Table of minimum optical phonon frequency and elastic constant C13, crystals that contain selenium

The table lists the minimum optical phonon frequency and elastic constant C13 of 11 crystals that contain selenium, calculated with SevenNet-0 in SevenNet 0.13.0.

```
crystal             min. optical phonon at Γ (cm⁻¹)  C13 (GPa)
Al2CuPSe2 (I-4m2)                              64.9         60
Ba2CuSe3 (P-6)                                 50.9         16
Li2TaNbSe6 (R3)                                50.0         23
Zr4HfSe10 (I4/m)                               46.7         71
AlAuTeSe (R3m)                                 35.0         27
ZrHf2TiSe8 (I-42m)                             32.0         66
AlAuSe2 (R3m)                                  30.1         15
Mg3HgSe2S2 (P3m1)                              27.3         31
Mn2HgTe2Se (P3m1)                              21.6         34
In2TeSe (P4/mmm)                              -38.7         28
Al2SeO2 (I4/mmm)                             -136.5         21
```

Al2SeO2 sits at the bottom in minimum optical phonon frequency with -136.5 cm⁻¹. Al2CuPSe2 sits at the top with 64.9 cm⁻¹. Sorting by the elastic constant C13 gives no recognizable order in the minimum optical phonon frequency. Phonon frequencies in the table that are negative are imaginary frequencies. Where one appears, the structure is unstable as given.